## The formation energy, elastic constant C12 and elastic constant C11 of crystals that contain tellurium

In the following table you will find 17 crystals that contain tellurium together with their formation energy, elastic constant C12 and elastic constant C11. All of these numbers were calculated with PBE+D3 in CP2K.

| crystal | structure | formation energy (eV/atom) | C12 (GPa) | C11 (GPa) |
|---|---|---|---|---|
| Cd5Hg2TeS6 | R3m | -0.5125 | 45 | 77.7 |
| Cd3TeSeS | P3m1 | -0.5420 | 40 | 68.6 |
| GaAgTe2 | I-42d | -0.2695 | 39 | 61.5 |
| Hg3TeSeS | P3m1 | -0.1221 | 38 | 65.2 |
| Sn2TeSeS2 | P3m1 | -0.2764 | 37 | 79.3 |
| Al2TeSe2 | R-3m | -0.6576 | 36 | 116.1 |
| HgTe | wurtzite | -0.0863 | 36 | 53.7 |
| CdTe | wurtzite | -0.4168 | 34 | 55.8 |
| LiIn2AgTe4 | I-4 | -0.5543 | 29 | 44.9 |
| Sb2Te2S | R3m | -0.1485 | 26 | 81.3 |
| ZnHg2Te3 | I-4m2 | -0.3063 | 25 | 66.5 |
| LiSbTe2 | R-3m | -0.4739 | 21 | 74.9 |
| Ga2TeSe | R3m | -0.4826 | 21 | 76.5 |
| Al2TeSe | R3m | -0.5308 | 21 | 80.6 |
| BiTe | P-3m1 | -0.2354 | 20 | 78.2 |
| BiSbTe2Se | R3m | -0.2802 | 19 | 77.8 |
| In2TeSe | R3m | -0.4448 | 17 | 55.6 |

I find the highest elastic constant C12 for Cd5Hg2TeS6, 45 GPa, and the lowest for In2TeSe, 17 GPa. There is no clear tendency linking the elastic constants C11 and the elastic constants C12 of these crystals.